# Formation energy, mean nearest-neighbour distance and band gap calculated for crystals of space group P-1

The following table reports calculated formation energy, mean nearest-neighbour distance and band gap for 9 crystals of space group P-1, obtained with PBE in VASP 6.6.1.

| crystal | formation energy (eV/atom) | mean nearest-neighbour distance (Å) | band gap (eV) |
|---|---|---|---|
| NbAl9W2 | -0.2298 | 2.6705 | 0.00 |
| MnP4 | -0.3960 | 2.2156 | 0.42 |
| Pb4AsTe2Br | -0.4195 | 3.0728 | 0.34 |
| RuP4 | -0.4704 | 2.2229 | 1.08 |
| MgAs2H4O8 | -1.3383 | 1.3490 | 3.47 |
| Sc8GaInN10 | -1.4660 | 2.2241 | 0.59 |
| Li3InMo2As2O14 | -1.7797 | 1.8054 | 2.86 |
| Li3GaMo2As2O14 | -1.8086 | 1.8011 | 2.85 |
| Li3AlMo2As2O14 | -1.9528 | 1.8001 | 2.83 |

The highest formation energy in the table belongs to NbAl9W2 (-0.2298 eV/atom) and the lowest formation energy to Li3AlMo2As2O14 (-1.9528 eV/atom). For the majority of entries, a crystal whose formation energy is higher than that of another has a smaller band gap. For MgAs2H4O8 and Li3AlMo2As2O14 the trend is reversed: MgAs2H4O8 has the higher formation energy of the two (-1.3383 eV/atom against -1.9528 eV/atom), while its band gap is larger (3.47 eV against 2.83 eV). The 3 crystals that contain molybdenum have a mean formation energy of -1.8470 eV/atom, compared with -0.7200 eV/atom for the remaining crystals.